### Crystals of space group P-62m, calculated volume per atom, formation energy and net spin moment per atom

The table below lists the volume per atom, formation energy and net spin moment per atom of 11 crystals of space group P-62m, calculated at the PBE level with VASP 6.6.1. Mean atomic mass is included for reference. It is set by the formula and is not a calculated quantity.

| crystal | mean atomic mass (u) | volume per atom (Å³) | formation energy (eV/atom) | net moment per atom (μB) |
|---|---|---|---|---|
| Co6Pb5B2 | 109 | 15.8 | 0.155 | 0.00 |
| Mg3Ga9NiSi5 | 50 | 17.5 | -0.004 | 0.00 |
| Al9FeHg3Si5 | 58 | 17.9 | 0.057 | 0.00 |
| Mg3Al9FeAs5 | 41 | 17.9 | -0.180 | 0.00 |
| Zr2V3SiPb3 | 109 | 19.8 | 0.098 | 0.00 |
| Mg3CrAl9Si5 | 28 | 17.1 | -0.030 | 0.03 |
| Sc3Co2RhSn3 | 79 | 18.3 | -0.581 | 0.07 |
| TiCrNi2C2 | 40 | 9.4 | 0.023 | 0.16 |
| ZrCrNi2B2 | 47 | 10.8 | -0.431 | 0.20 |
| Sc3Fe2CoSn3 | 74 | 18.1 | -0.352 | 0.33 |
| MnPtGe | 108 | 15.5 | -0.287 | 1.11 |

The data suggest that the formation energy is generally lower for crystals with a larger net spin moment per atom. Compare TiCrNi2C2 with Mg3Al9FeAs5: net spin moment per atom 0.16 μB against 0.00 μB, formation energy 0.023 eV/atom against -0.180 eV/atom. Here the larger net spin moment per atom comes with a higher formation energy, contrary to the tendency. For the 4 entries that contain silicon, the mean formation energy is 0.030 eV/atom. The remaining entries have a mean of -0.236 eV/atom.

With PBE, calculated volumes are generally somewhat too large and the densities correspondingly somewhat too low. It should be borne in mind that some of these crystals exist only on paper, and the calculations do not establish whether all of them can be made.